# Films with (110) faces: work function and density of states near the Fermi level

Listed below are 8 films with (110) faces together with their work function and density of states near the Fermi level, as calculated in GPAW 26.7.0 at the PBEsol level. Note for reference: the atomic positions and cells were relaxed with PBE before these calculations were run.

| crystal | crystal structure | film | work function (eV) | DOS within 0.2 eV of the Fermi level (states/eV per atom) |
|---|---|---|---|---|
| AlCo(110) | CsCl type | 4.0 Å | 4.62 | 1.340 |
| CuW(110) | P4/mmm | 3.7 Å | 4.43 | 0.586 |
| Ag(110) | fcc | 4.4 Å | 4.38 | 0.316 |
| Mg3Cd2Pb(110) | – | 8 Å, Pb at the surface | 3.92 | 0.335 |
| HfCoSi(110) | – | 8 Å, Co at the surface | 3.85 | 0.768 |
| ScAg(110) | – | 12 Å, Sc at the surface | 3.69 | 0.987 |
| SrAg2(110) | – | 8 Å, Ag at the surface | 3.29 | 0.490 |
| TiH2(110) | fluorite | 10.9 Å | 3.24 | 0.542 |

The largest work function in the table belongs to AlCo(110), at 4.62 eV, and the smallest to TiH2(110), at 3.24 eV. Across the table, the density of states near the Fermi level does not follow the work function in any clear way.